## Calculated change in volume per atom, substitution energy and distance to the site's neighbours for antimony-doped crystals

This table covers 16 antimony-doped crystals. It shows change in volume per atom, substitution energy and distance to the site's neighbours. Each value is a SevenNet-l3i5+D3(BJ) result from SevenNet 0.13.0.

\begin{tabular}{lrrrrr}
\hline
crystal & crystal structure & defect & change in volume (\%) & substitution energy (eV) & mean distance to neighbours (Å) \\
\hline
Si2GeSnO8 & Cmmm & Sb-doped, cell of 48 atoms & 1.71 & 1.7 & 1.9854 \\
W3MoS8 & Pmm2 & Sb-doped, cell of 24 atoms & 2.52 & 2.2 & 2.7096 \\
Cu3PS4 & Pmn2\_1 & Sb-doped, cell of 32 atoms & 2.40 & 1.4 & 2.5206 \\
Be4TeO7 & F-43m & Sb-doped, cell of 48 atoms & 4.65 & 7.2 & 2.0341 \\
WMoTe2S2 & P3m1 & Sb-doped, cell of 24 atoms & -0.21 & 0.3 & 2.7511 \\
Sn2Se3S & P3m1 & Sb-doped, cell of 24 atoms & -0.42 & 0.6 & 2.7333 \\
W4Te3Se5 & P3m1 & Sb-doped, cell of 36 atoms & -0.04 & 0.4 & 2.7481 \\
MoTeSe & P6\_3mc & Sb-doped, +1\% biaxial strain in the (0001) plane, cell of 24 atoms & 0.59 & 1.2 & 2.6948 \\
WMo3Se4S4 & R3m & Sb-doped, cell of 24 atoms & 1.20 & 1.4 & 2.7136 \\
Mo2Se3S & P3m1 & Sb-doped, cell of 36 atoms & 1.38 & 1.7 & 2.7080 \\
Ga3InTeSe3 & P3m1 & Sb-doped, cell of 32 atoms & 0.57 & 1.3 & 2.6316 \\
TiSnSe4 & P3m1 & Sb-doped, cell of 24 atoms & -0.35 & 1.5 & 2.8665 \\
Ga2CuAgTe2Se2 & C2 & Sb-doped, cell of 40 atoms & -0.12 & 0.6 & 2.5874 \\
W2Mo2Se3S5 & P3m1 & Sb-doped, cell of 36 atoms & 1.79 & 2.2 & 2.6953 \\
Si5SnC6 & Cm & Sb-doped, cell of 48 atoms & 0.02 & 0.2 & 2.0724 \\
Ga4Te2SeS & P3m1 & Sb-doped, cell of 32 atoms & 1.52 & 1.4 & 2.6114 \\
\hline
\end{tabular}

The largest change in volume per atom belongs to Sb-doped Be4TeO7 (4.65 %). The smallest change in volume per atom belongs to Sb-doped Sn2Se3S (-0.42 %). Look at substitution energy and change in volume per atom side by side. A higher substitution energy usually comes with a larger change in volume per atom. Sb-doped TiSnSe4 goes against this. Its substitution energy is higher than that of Sb-doped MoTeSe, 1.5 eV against 1.2 eV. Yet its change in volume per atom is smaller: -0.35 % against 0.59 %.